Calculated volume per atom and shear modulus of crystals of space group Amm2

For 7 crystals of space group Amm2 we calculated the volume per atom and shear modulus with SevenNet-0, using SevenNet 0.13.0, and collected the results in the table below.

| crystal | volume per atom (Å³) | shear modulus (GPa) |
|---|---|---|
| Li2TaNbO6 | 14.67 | 19 |
| HfTiSi4 | 15.53 | 45 |
| Y4ZrHfO10 | 15.96 | 47 |
| Si15C | 18.94 | 42 |
| Y2Zr3Al3 | 22.56 | 14 |
| Ga3InSb4 | 31.66 | 14 |
| HgSn3Te3Se | 31.66 | 13 |

The volume per atom and the shear modulus mostly move in opposite directions: a larger volume per atom usually comes with a lower shear modulus. Y4ZrHfO10 and Li2TaNbO6 are an example where the tendency fails: the volume per atom of Y4ZrHfO10 is larger (15.96 Å³ against 14.67 Å³), and still its shear modulus, 47 GPa, is higher than the 19 GPa found for Li2TaNbO6. Y4ZrHfO10 has the highest shear modulus in the table, at 47 GPa. The lowest shear modulus belongs to HgSn3Te3Se, at 13 GPa.